Maximum atomic spin moment and maximum gap near the Fermi level calculated for point defects in crystals that contain zinc

This table reports the maximum atomic spin moment and maximum gap near the Fermi level of 7 point defects in crystals that contain zinc, calculated with PBE+D3(BJ) using SIESTA 5.4.2. All crystal structures were relaxed beforehand with PBE.

| crystal | crystal structure | defect | max. spin moment of an atom (μB) | max. gap near the Fermi level (eV) |
|---|---|---|---|---|
| ZnSnO3 | R-3 | In-doped, cell of 40 atoms | 0.09 | 1.3 |
| ZnIn2S4 | spinel | Zn-on-In antisite, cell of 28 atoms | 0.11 | 1.1 |
| MgZn2O3 | Cm | Zn vacancy (site 1 of 4), cell of 23 atoms | 0.44 | 1.7 |
| Cs6ZnCdBr10 | I-42m | Cs interstitial, cell of 37 atoms | 0.49 | 2.3 |
| Li4ZnH3N3 | Imm2 | 8.33% C | 0.54 | 1.6 |
| ZnCO3 | R-3c | Sb-doped, cell of 30 atoms | 0.61 | 2.4 |
| MgZn2Cd3S6 | Cm | S-on-Cd antisite (site 3 of 3), cell of 24 atoms | 0.85 | 0.5 |

Of all entries, In-doped ZnSnO3 has the smallest maximum atomic spin moment at 0.09 μB, whereas the S-on-Cd antisite in MgZn2Cd3S6 reaches 0.85 μB, the largest maximum atomic spin moment listed. Here the maximum gap near the Fermi level and the maximum atomic spin moment appear to be largely unrelated.